**Calculated values of band gaps for a set of crystals of space group I4mm that contain oxygen**

This table collects 9 crystals of space group I4mm that contain oxygen. Their band gaps were calculated with VASP at the mBJ level. Structure relaxation was done in an earlier step, using PBEsol. No calculation was needed for the mean atomic mass, because it is set by the formula of each crystal.

```
crystal,band gap (eV),mean atomic mass (u)
Mg2HfTiO6,4.329,37.10
LuMgAlO4,3.209,41.46
SrCeAlO4,0.768,45.53
Sr3ZrHfO7,4.334,53.71
HfTiSn2O6,2.009,55.98
Sr3HfSnO7,4.653,56.00
Zr2TiSnPb4O12,3.299,68.49
ZrSnPb2O6,3.395,72.03
HfTiPb2O6,3.030,73.68
```

The mean atomic mass does not follow the band gap in any obvious pattern within this set. For Mg2HfTiO6 and Sr3ZrHfO7 the band gap is almost the same (4.329 eV versus 4.334 eV), yet the mean atomic mass of Mg2HfTiO6 is 37.10 u and that of Sr3ZrHfO7 is 53.71 u. If you sort by band gap, Sr3HfSnO7 comes out on top with 4.653 eV, while SrCeAlO4 sits at the bottom with 0.768 eV.